For 8 crystals that contain boron, the volume per atom and formation energy listed here were obtained from calculations with PBEsol, carried out in Quantum ESPRESSO 7.5.

```
crystal,volume per atom (Å³),formation energy (eV/atom)
Zr2VB6 (R-3m),9.355,-0.9021
AlBAsN (Pmm2),12.129,-0.2918
K3Ta3B2O12 (P-62m),13.113,-2.7077
AlBSbN (Pmm2),14.442,-0.0658
AlBP2 (R3m),15.820,-0.2114
CaPt6B2 (P6/mmm),16.047,-0.5598
Al2B3As5 (R3m),17.165,0.0382
InBSb2 (P3m1),25.287,0.4498
```

The formation energy generally increases with the volume per atom. Where the volume per atom is larger, the formation energy is for the most part higher too. The tendency does not hold for CaPt6B2 and AlBSbN. With a volume per atom of 16.047 Å³, CaPt6B2 lies above AlBSbN at 14.442 Å³, yet the formation energy of CaPt6B2 is lower, with −0.5598 eV/atom against −0.0658 eV/atom. The values of formation energy lie between −2.7077 eV/atom, found for K3Ta3B2O12, and 0.4498 eV/atom, found for InBSb2.